We calculated the band gap and effective electron mass of 13 crystals that contain zirconium with r2SCAN+rVV10 in VASP. The table collects the results. The calculations use structures previously relaxed with r2SCAN. The column of mean atomic mass comes from the formula, not from the calculations.

\begin{tabular}{lrrr}
\hline
crystal & band gap (eV) & electron mass (mₑ) & mean atomic mass (u) \\
\hline
ZrHfSiO6 (P3m1) & 2.857 & 1.526 & 44 \\
Zr2SbAs3S12 (Pm) & 1.213 & 0.856 & 51 \\
Zr2As3S12N (Pm) & 1.081 & 0.771 & 45 \\
Zr2NiPtGe2 (P-4m2) & 0.487 & 0.750 & 97 \\
Ba2ZrTiO6 (P4/mmm) & 2.664 & 0.668 & 51 \\
Sr2ZrTiO6 (P4/mmm) & 2.779 & 0.651 & 41 \\
Ca2ZrTiO6 (P4/mmm) & 2.858 & 0.641 & 32 \\
BaSrZr2O6 (P4/mmm) & 3.774 & 0.511 & 50 \\
ZrHfGe2O8 (P-1) & 3.220 & 0.504 & 45 \\
ZrC (P6\_3mc) & 0.827 & 0.394 & 52 \\
ZrSnO3 (P4mm) & 1.548 & 0.334 & 52 \\
ZrGeO4 (Pmmm) & 1.617 & 0.313 & 38 \\
ZrTiGe2O6 (P4/mmm) & 1.774 & 0.298 & 38 \\
\hline
\end{tabular}

In this set, the mean atomic mass does not follow the effective electron mass in any clear way.

Not all of these crystals are necessarily accessible in practice. Some exist only on paper, and the calculations do not settle this.